Calculated elastic constant C12 and maximum zone-centre phonon frequency without LO shift are given here for 14 crystals of space group P-43m. The method is PET-OMat-S, and the program is UPET.

```json
[
  {"crystal": "Ga4Sb3As", "C12 (GPa)": 33.3, "max. phonon at Γ, no LO shift (cm⁻¹)": 221.44},
  {"crystal": "Li3NbS4", "C12 (GPa)": 1.8, "max. phonon at Γ, no LO shift (cm⁻¹)": 469.92},
  {"crystal": "Au4BrN", "C12 (GPa)": 59.1, "max. phonon at Γ, no LO shift (cm⁻¹)": 603.37},
  {"crystal": "Zr4Co4Sb3As", "C12 (GPa)": 66.5, "max. phonon at Γ, no LO shift (cm⁻¹)": 257.81},
  {"crystal": "Ti3SnC4", "C12 (GPa)": 123.5, "max. phonon at Γ, no LO shift (cm⁻¹)": 660.16},
  {"crystal": "Sn5C3", "C12 (GPa)": 58.5, "max. phonon at Γ, no LO shift (cm⁻¹)": 458.82},
  {"crystal": "Si3Ge4Sn", "C12 (GPa)": 41.8, "max. phonon at Γ, no LO shift (cm⁻¹)": 373.92},
  {"crystal": "Si5C3", "C12 (GPa)": 96.5, "max. phonon at Γ, no LO shift (cm⁻¹)": 682.29},
  {"crystal": "Ta3SiC4", "C12 (GPa)": 172.4, "max. phonon at Γ, no LO shift (cm⁻¹)": 690.90},
  {"crystal": "Si7Ge", "C12 (GPa)": 54.1, "max. phonon at Γ, no LO shift (cm⁻¹)": 493.88},
  {"crystal": "Ge5C3", "C12 (GPa)": 80.2, "max. phonon at Γ, no LO shift (cm⁻¹)": 594.13},
  {"crystal": "Ti3NbC4", "C12 (GPa)": 139.8, "max. phonon at Γ, no LO shift (cm⁻¹)": 712.97},
  {"crystal": "Na3CaYSe4", "C12 (GPa)": 27.1, "max. phonon at Γ, no LO shift (cm⁻¹)": 253.53},
  {"crystal": "In4Sb3As", "C12 (GPa)": 29.4, "max. phonon at Γ, no LO shift (cm⁻¹)": 179.58}
]
```

The maximum zone-centre phonon frequency without LO shift is highest for Ti3NbC4 (712.97 cm⁻¹). It is lowest for In4Sb3As (179.58 cm⁻¹). Where the maximum zone-centre phonon frequency without LO shift is higher, the elastic constant C12 is usually higher too. One exception is Li3NbS4. Its maximum zone-centre phonon frequency without LO shift of 469.92 cm⁻¹ exceeds the 221.44 cm⁻¹ of Ga4Sb3As. Its elastic constant C12, 1.8 GPa, is nevertheless lower than the 33.3 GPa of Ga4Sb3As. The 3 crystals that contain arsenic have a mean maximum zone-centre phonon frequency without LO shift of 219.61 cm⁻¹. For the others the mean is 544.90 cm⁻¹.